Crystals of three elements: volume per atom, formation energy and density

The table lists volume per atom, formation energy and density for 7 crystals of three elements, calculated with PET-OMat-S in UPET 0.3.1.

```
crystal	structure	volume per atom (Å³)	formation energy (eV/atom)	density (g/cm³)
TiAlC2	P4/mmm	10.01	-0.11	4.098
HfVB2	Pmn2_1	11.04	-0.70	9.437
Mn2AlP	P2_1	12.16	-0.42	5.730
Al2NiCu	P4/mmm	12.58	-0.44	5.816
ZrAl2Cu	P4/nmm	16.75	-0.31	5.174
LaAl4Co	Pmma	18.26	-0.52	4.633
Ge3SnTe4	Cmmm	28.52	-0.12	6.164
```

The density and the volume per atom vary largely independently of one another across the table. In these calculations the density is found as the ratio of mean atomic mass to volume per atom. When the mass is given in u and the volume in Å³, a factor of 1.6605 converts the ratio to g/cm³.